For this exercise we computed the band gaps of 17 crystals of space group Pm that contain oxygen with PBE, using VASP 6.6.1, and collected the results in the following table. The crystal structures used here had been relaxed beforehand with PBEsol. The column with the mean atomic mass is derived from the formula and does not come from the calculations.

| crystal | mean atomic mass (u) | band gap (eV) |
|---|---|---|
| NaAuH2O2 | 42.3 | 0.000 |
| Ba2VBiO6 | 63.1 | 0.000 |
| BaCaRu2O6 | 47.6 | 0.000 |
| Nb2VWO8 | 45.7 | 0.000 |
| Ba2VSbO6 | 54.3 | 0.000 |
| MgZnBi4O12 | 62.1 | 0.172 |
| HfMoO5 | 50.6 | 0.618 |
| TaVO5 | 44.6 | 0.874 |
| BaCaSn2O6 | 51.1 | 1.208 |
| ZnBe2CdO4 | 32.5 | 1.514 |
| Ta3NbO10 | 56.8 | 2.068 |
| BaCaTi2O6 | 36.9 | 2.165 |
| Li4Cd2SiGeO8 | 30.1 | 2.760 |
| BaCaZr2O6 | 45.6 | 3.171 |
| La2LuAlO6 | 57.6 | 3.375 |
| BaCaHf2O6 | 63.0 | 3.528 |
| Sr2SeSO6 | 38.2 | 3.870 |

If we follow one element down its group of the periodic table, keeping the rest fixed, the band gap rises at each step: BaCaTi2O6 2.165 eV, BaCaZr2O6 3.171 eV, BaCaHf2O6 3.528 eV. Knowing the band gap of a crystal here tells you little about its mean atomic mass, since the two show no clear connection. Grouping the crystals gives the following means for the band gap: 0.218 eV for the 4 that contain vanadium, and 1.881 eV for the remainder.